### Elastic constants C11 of crystals that contain copper

We report the elastic constants C11 of 17 crystals that contain copper. The values were obtained from PET-OMat-S calculations in UPET 0.3.1. The calculations do not provide the mean atomic mass. It is obtained from the formula of each crystal.

| crystal | structure | mean atomic mass (u) | C11 (GPa) |
|---|---|---|---|
| Mg6CuAu | P4/mmm | 50.8 | 54.67 |
| In4CuPd | P4/mmm | 104.9 | 90.07 |
| Sc2CuSiN4 | P-6m2 | 29.7 | 176.71 |
| V3Cu2 | I4/mmm | 56.0 | 235.19 |
| AlNi2Cu | P3m1 | 52.0 | 284.27 |
| AlCu3 | Fm-3m | 54.4 | 141.40 |
| MnCuTe2 | P-3m1 | 93.4 | 79.43 |
| Al3Ni3CuPt | P4mm | 64.5 | 205.10 |
| HfZnCu2S4 | I-4 | 62.4 | 91.90 |
| Mg2CuGe | F-43m | 46.2 | 39.60 |
| CrCuTe2 | P4/mmm | 92.7 | 98.43 |
| NiCuIr | P3m1 | 104.8 | 392.83 |
| Al6CuRh | P-6m2 | 41.0 | 130.35 |
| CoCu3 | P6_3/mmc | 62.4 | 230.11 |
| InCuSn | I4mm | 99.0 | 83.53 |
| NbCu | WC type | 78.2 | 156.52 |
| Ti2CuRu | P4/mmm | 65.1 | 265.10 |

For these crystals, knowing the elastic constant C11 says little about the mean atomic mass. Across the table, the elastic constant C11 spans from 39.60 GPa for Mg2CuGe up to 392.83 GPa for NiCuIr.